Films that contain rhodium and their calculated maximum atomic spin moment and density of states near the Fermi level

Calculations with PBEsol in VASP supply the maximum atomic spin moment and density of states near the Fermi level of 10 films that contain rhodium, and these values make up the table below.

```
crystal         crystal structure                     film  max. spin moment of an atom (μB)  DOS within 0.2 eV of the Fermi level (states/eV per atom)
NiRh2(110)                      –   8 Å, Ni at the surface                               0.7                                                        1.7
CoNiRh2(001)                    –   8 Å, Ni at the surface                               1.8                                                        1.5
CoRh(10-10)             NiAs type                    9.0 Å                               1.9                                                        1.5
Co3Rh(311)             Cu3Au type                    5.4 Å                               1.9                                                        1.4
FeRh2(110)                      –   8 Å, Fe at the surface                               3.0                                                        1.3
Zr2Fe3Rh5(110)                  –  10 Å, Zr at the surface                               3.1                                                        1.0
Nb3V2Rh5(101)                   –   11 Å, V at the surface                               1.3                                                        1.0
FeRh(110)                       –  10 Å, Fe at the surface                               3.2                                                        0.9
MnRh2Sn(110)              Heusler                    4.4 Å                               3.8                                                        0.7
Fe2CoRh(110)               P4/mmm                    4.1 Å                               3.0                                                        0.7
```

The maximum atomic spin moment is largest for MnRh2Sn(110), which reaches 3.8 μB, and smallest for NiRh2(110), which has 0.7 μB. On the whole, crystals with a higher density of states near the Fermi level have a smaller maximum atomic spin moment. The tendency does not hold in every case. Compare CoRh(10-10) and Nb3V2Rh5(101): the former has the higher density of states near the Fermi level (1.5 states/eV per atom against 1.0 states/eV per atom), but its maximum atomic spin moment is larger (1.9 μB against 1.3 μB). The 4 crystals that contain iron have a mean maximum atomic spin moment of 3.1 μB, the others one of 1.9 μB.